### Films that contain antimony: minimum direct gap and electron affinity

The table below lists the minimum direct gap and electron affinity of 8 films that contain antimony. All values were calculated with revPBE in GPAW. The structures were not relaxed in these calculations. They had already been relaxed with PBEsol.

```
crystal           crystal structure    film  minimum direct gap (eV)  electron affinity (eV)
In3SbP2(11-20)                 P3m1   4.3 Å                      1.9                   3.268
Ga2InSbP2(11-20)               P3m1   4.1 Å                      1.8                   3.411
In3Sb2As(11-20)                P3m1   4.5 Å                      1.6                   3.324
Al6SbAs5(10-10)                P31m  18.3 Å                      1.5                   3.719
Al2SbP(11-20)                  P3m1   8.2 Å                      1.3                   3.748
Al3SbAsP(010)                    Cm   8.2 Å                      1.3                   4.019
Ga2SbAs(11-20)                  R3m   8.3 Å                      1.1                   3.627
Na3Sb(10-11)               P6_3/mmc   8.3 Å                      0.4                   2.250
```

The electron affinity does not follow the minimum direct gap in any clear way for the crystals listed here. If only the 3 crystals that contain aluminium are considered, a mean electron affinity of 3.829 eV is obtained, compared with 3.176 eV for the remaining crystals.